Crystals of four elements: volume per atom and density

We calculated the volume per atom and density of 9 crystals of four elements with PET-MAD-S 1.6+D3(BJ), using UPET. The values are collected below. Unlike the other columns, the mean atomic mass needs no calculation and follows from the formula.

| crystal | structure | volume per atom (Å³) | mean atomic mass (u) | density (g/cm³) |
|---|---|---|---|---|
| Al4Te2SeS | P3 | 27.247 | 59.27 | 3.61 |
| SrCaI2F2 | R-3m | 27.435 | 69.92 | 4.23 |
| Al8Te4Se3S | P3m1 | 27.493 | 62.20 | 3.76 |
| GaIn2SbAs2 | P3m1 | 28.119 | 95.16 | 5.62 |
| Al3GaIn2N6 | P31m | 12.064 | 38.70 | 5.33 |
| AlBPN | R3m | 11.323 | 20.69 | 3.03 |
| ZrSn3Se4S4 | P3m1 | 24.396 | 74.29 | 5.06 |
| GaBiTeSe2 | R3m | 26.966 | 112.85 | 6.95 |
| LiWAsO6 | Imma | 13.139 | 40.19 | 5.08 |

Crystals with a larger volume per atom mostly have a higher mean atomic mass as well. Al8Te4Se3S and GaBiTeSe2 break the pattern. Al8Te4Se3S has the larger volume per atom, 27.493 Å³ to 26.966 Å³, but its mean atomic mass is lower, 62.20 u to 112.85 u.

Close in volume per atom (27.493 Å³ against 26.966 Å³), Al8Te4Se3S and GaBiTeSe2 still differ clearly in mean atomic mass (62.20 u against 112.85 u). The 4 crystals that contain selenium have a mean volume per atom of 26.526 Å³, the others one of 18.416 Å³.